# Density and formation energy of crystals that contain nickel

Table entries give the density and formation energy for 19 crystals that contain nickel. These values come from PBE calculations carried out in SIESTA 5.4.2. The mean atomic mass is determined by the formula and does not depend on the calculations.

| crystal | structure | density (g/cm³) | formation energy (eV/atom) | mean atomic mass (u) |
|---|---|---|---|---|
| CaNi2Si2 | I4/mmm | 4.584 | -0.6583 | 42.7 |
| CoNi4Si10 | R-3m | 4.747 | -0.3560 | 38.3 |
| NiPdSi4 | R-3m | 5.073 | -0.2198 | 46.2 |
| Ni2Ru3Si10 | Immm | 5.325 | -0.2909 | 46.8 |
| NiSnAs2 | R3m | 5.653 | 0.0388 | 81.8 |
| NiSiAs | half-Heusler | 5.734 | -0.0822 | 53.9 |
| Ti2Ni2SiGe | R3m | 5.878 | -0.6990 | 52.3 |
| YZnNi4 | Cmmm | 7.619 | -0.3770 | 64.8 |
| Ni3IrSi4 | Pm | 7.701 | -0.5439 | 60.1 |
| NiCuSn2 | P-3m1 | 8.072 | -0.0477 | 89.9 |
| MnFeCo3Ni3 | P4mm | 8.552 | -0.0393 | 58.0 |
| Co2NiCu | Cmmm | 8.906 | 0.1096 | 60.0 |
| Ni2Cu3AgSn2 | R3m | 9.079 | 0.0519 | 81.7 |
| Co2NiRu | Cmmm | 9.797 | 0.1361 | 69.4 |
| NiIrSi2 | P4mm | 9.873 | -0.4977 | 76.8 |
| AlNi2Cu2IrMo2 | Pmmm | 10.252 | 0.0382 | 81.9 |
| NiPtSiGe | P4mm | 10.369 | -0.3223 | 88.6 |
| FeCoNiPt | P2/m | 12.155 | -0.0855 | 92.1 |
| NiPt | P4/mmm | 15.676 | -0.0939 | 126.9 |

The table shows a tendency for the mean atomic mass to grow as the density grows. The tendency does not hold for MnFeCo3Ni3 and NiSnAs2. Of the two, MnFeCo3Ni3 has the higher density, at 8.552 g/cm³ compared with 5.653 g/cm³. Its mean atomic mass, however, is lower: 58.0 u compared with 81.8 u. Of the two, NiSnAs2 is the less dense, although its atoms are heavier. The reason is that its atoms take up more room, with a volume per atom of 24.031 Å³ against 11.254 Å³ for MnFeCo3Ni3. Density is the mean atomic mass divided by the volume per atom. The larger volume therefore outweighs the higher mass. NiIrSi2 and NiCuSn2 form a second exception. NiIrSi2 has the higher density of the two, at 9.873 g/cm³ against 8.072 g/cm³. Its mean atomic mass, however, is lower than that of NiCuSn2, at 76.8 u against 89.9 u. NiCuSn2 has the heavier atoms and yet the lower density. This follows from the volume per atom, which is 18.496 Å³ for NiCuSn2 against 12.912 Å³ for NiIrSi2. Density equals mean atomic mass divided by volume per atom. The extra volume of NiCuSn2 more than offsets its heavier atoms. The 3 crystals that contain platinum have a mean density of 12.733 g/cm³. For the others, the mean is 7.303 g/cm³.

PBE usually gives volumes slightly larger than measured ones. The calculated densities are therefore slightly too low.